Volume per atom and density for a set of crystals of space group I4_1/amd

We calculated the volume per atom and density of 13 crystals of space group I4_1/amd with SevenNet-0, using SevenNet 0.13.0. The results are collected in the table. Unlike the other columns, the mean atomic mass is taken from the formula, not from the calculations.

```
crystal  volume per atom (Å³)  mean atomic mass (u)  density (g/cm³)
SiO2                    8.749                  20.0            3.801
TaBO4                   9.083                  42.6            7.793
ScAlN2                 10.152                  25.0            4.087
TiO2                   11.740                  26.6            3.766
ZnHgF4                 12.667                  57.0            7.471
ZrSnO4                 13.680                  45.7            5.542
BiVO4                  14.895                  54.0            6.019
SbO2                   15.838                  51.3            5.374
CaWO4                  15.839                  48.0            5.031
TiS2                   19.726                  37.3            3.142
TiSe2                  22.974                  68.6            4.959
LuVS4                  23.671                  59.0            4.141
LuVSe4                 27.226                  90.3            5.508
```

The largest volume per atom in the table belongs to LuVSe4, at 27.226 Å³. The smallest belongs to SiO2, at 8.749 Å³. As a rule, the mean atomic mass is higher where the volume per atom is larger, though the rule is not strict. The tendency does not hold for TiS2 and ZnHgF4. With 19.726 Å³ against 12.667 Å³, TiS2 has the larger volume per atom, but with 37.3 u against 57.0 u, its mean atomic mass is lower. If we separate the 3 crystals that contain vanadium from the rest, their mean volume per atom is 21.931 Å³, against 14.045 Å³ for the rest.